Computed defect formation energy and density of states near the Fermi level of point defects in crystals that contain oxygen

Calculations with PBE, performed in Quantum ESPRESSO, yield the defect formation energy and density of states near the Fermi level of the 7 point defects in crystals that contain oxygen listed below.

| crystal | crystal structure | defect | defect formation energy (eV) | DOS within 0.4 eV of the Fermi level (states/eV per atom) |
|---|---|---|---|---|
| CaPt3O4 | Pm-3n | Ca vacancy, cell of 31 atoms | 4.42 | 0.223 |
| Rh3IrO8 | C2/m | Rh vacancy (site 2 of 2), cell of 23 atoms | 4.42 | 0.678 |
| ZrNbO4 | P-4m2 | O vacancy (next to 2 Nb), cell of 23 atoms | 4.36 | 0.345 |
| Ru3WO8 | P2/m | O vacancy (site 2 of 4), cell of 23 atoms | 3.46 | 0.670 |
| ReWO6 | P4/mmm | O vacancy (next to 1 Re and 1 W), cell of 31 atoms | 3.39 | 0.256 |
| Ba2TiNbO6 | P4/mmm | Ba vacancy, cell of 39 atoms | 3.38 | 0.154 |
| LaCoO3 | R-3c | Co vacancy, cell of 39 atoms | 1.68 | 0.626 |

The density of states near the Fermi level gives no reliable indication of the defect formation energy in this set. Only neutral defects are treated, and the pure elements serve as the source and sink of the exchanged atoms.